Crystals of space group Cm that contain nitrogen: calculated shear modulus, volume per atom, Debye temperature and Poisson's ratio

In the following table you will find 19 crystals of space group Cm that contain nitrogen together with their shear modulus, volume per atom, Debye temperature and Poisson's ratio. All of these numbers were calculated with PET-OMat-S+D3(BJ) in UPET 0.3.1.

| crystal | shear modulus (GPa) | volume per atom (Å³) | elastic Debye temperature (K) | Poisson's ratio |
|---|---|---|---|---|
| AlGa2P2N | 60 | 16.8 | 500 | 0.250 |
| ScAlInN3 | 63 | 13.3 | 513 | 0.316 |
| ScAl2GaIn2N6 | 71 | 12.9 | 526 | 0.302 |
| Sc2Al2GaInN6 | 61 | 12.6 | 526 | 0.329 |
| AlGa3In2N6 | 85 | 12.6 | 535 | 0.273 |
| Al2GaIn2N5 | 88 | 12.5 | 565 | 0.268 |
| YSc2In3N6 | 106 | 12.5 | 567 | 0.250 |
| ScAl2Ga2InN6 | 81 | 12.2 | 581 | 0.290 |
| Sc2GaIn2N5 | 105 | 11.5 | 584 | 0.261 |
| Al3GaIn2N6 | 89 | 12.2 | 593 | 0.272 |
| LaSc5GaN7 | 95 | 12.1 | 615 | 0.268 |
| Al2Ga2InN5 | 98 | 11.8 | 624 | 0.261 |
| Sc2AlIn2N5 | 119 | 11.2 | 648 | 0.248 |
| YSc3InN5 | 121 | 12.2 | 669 | 0.229 |
| TaNb2N3 | 225 | 10.8 | 692 | 0.230 |
| Sc5GaInN7 | 125 | 11.2 | 712 | 0.241 |
| Sc5AlGaN7 | 138 | 10.6 | 815 | 0.229 |
| B2PN | 105 | 9.5 | 937 | 0.261 |
| AlGaB2N4 | 162 | 8.3 | 994 | 0.233 |

I find the highest shear modulus for TaNb2N3, 225 GPa, and the lowest for AlGa2P2N, 60 GPa. A higher shear modulus usually goes with a higher Debye temperature here. YSc2In3N6 and LaSc5GaN7 go against this: with 106 GPa against 95 GPa, YSc2In3N6 has the higher shear modulus, while its Debye temperature (567 K) is lower than that of LaSc5GaN7 (615 K). In shear modulus, YSc2In3N6 and B2PN are nearly twins (106 GPa and 105 GPa). In Debye temperature they are not, with 567 K for YSc2In3N6 and 937 K for B2PN. The mean shear modulus is 93 GPa for the 13 crystals that contain indium and 131 GPa for all other crystals here.